### Overview of work function and density of states near the Fermi level for films with (010) faces

Below are 11 films with (010) faces with their work function and density of states near the Fermi level. All values were calculated with PBE in VASP.

```
crystal         crystal structure                     film  work function (eV)  DOS within 0.2 eV of the Fermi level (states/eV per atom)
ZrTiSi2(010)                    –  14 Å, Zr at the surface                 2.6                                                      0.567
TiNb3O8(010)                 Cmmm                   10.4 Å                 4.1                                                      0.592
VSi(010)                     Amm2                   10.5 Å                 4.1                                                      0.693
Mo2C(010)                    Pbcn                   12.1 Å                 4.1                                                      0.657
Hg(010)                         –  11 Å, Hg at the surface                 4.2                                                      0.168
AlNiCu(010)                    Cm                    8.2 Å                 4.2                                                      0.564
Ta2Nb2CN3(010)                  –   12 Å, C at the surface                 4.5                                                      0.341
AlPd2(010)                   Pnma                    8.2 Å                 4.6                                                      0.470
Rh3IrSi4(010)                   –   9 Å, Ir at the surface                 4.7                                                      0.293
TiW5(010)                    Cmmm                    6.7 Å                 4.9                                                      0.920
PtIrO4(010)                  Cmmm                    6.5 Å                 6.4                                                      0.673
```

I can't see any clear relation between work function and density of states near the Fermi level in this table. If you take the 3 crystals that contain titanium, their mean density of states near the Fermi level comes to 0.693 states/eV per atom, against 0.482 states/eV per atom for the remainder. The density of states near the Fermi level ranges from 0.168 states/eV per atom for Hg(010) up to 0.920 states/eV per atom for TiW5(010).